The 17 point defects in crystals that contain iron in the table were treated with r2SCAN in the unnamed plane-wave code, and their maximum atomic spin moment, distance to the site's neighbours and density of states near the Fermi level are given as calculated.

```
crystal,crystal structure,defect,max. spin moment of an atom (μB),mean distance to neighbours (Å),DOS within 0.4 eV of the Fermi level (states/eV per atom)
Sr2TiFeO6,Fm-3m,"Ca-doped, cell of 40 atoms",3.2,2.71,0.160
FeCo2Si,Heusler,"Cr-doped, cell of 32 atoms",3.1,2.47,0.227
FeSi,CsCl type,"Co-doped, cell of 32 atoms",0.9,2.36,0.228
MnFe2O4,spinel,"Pt-doped, cell of 28 atoms",4.3,2.03,0.289
FeCo2Ge,Heusler,12.5% Ni,3.1,2.46,0.341
FeCo,CsCl type,6.25% Sc,3.1,2.55,0.387
GaFe3,Cu3Au type,"Ge-doped, cell of 32 atoms",2.6,2.57,0.434
Fe5SiB2,I4/mcm,"Al-doped, cell of 32 atoms",2.6,2.32,0.536
FeGe,P2_13,"Ga-doped, cell of 32 atoms",2.3,2.72,0.601
FeNi3,Cu3Au type,"Cu-doped, cell of 32 atoms",3.2,2.50,0.606
Mn2Fe3Ni7,Fmmm,4.76% Ag,3.6,2.63,0.609
FeNi,C2,16.7% Co,3.0,2.50,0.700
Fe3Ge,Fm-3m,"Ni-doped, cell of 32 atoms",2.8,2.49,0.702
Fe11Si5,Pm-3m,5% Sb,2.8,2.52,0.782
FeCo6Pt7,P4/mmm,14.3% Pb,3.3,2.89,0.805
Fe,fcc,"Au-doped, cell of 27 atoms",3.0,2.63,0.866
ThFe2,cubic Laves,25% Hf,2.5,3.06,1.050
```

Pt-doped MnFe2O4 has the largest maximum atomic spin moment in the table, at 4.3 μB, and Co-doped FeSi the smallest, at 0.9 μB. The maximum atomic spin moment and the density of states near the Fermi level show no clear relation in this table. Of the crystals listed, 4 contain silicon. Their maximum atomic spin moment averages 2.4 μB, that of the others 3.1 μB.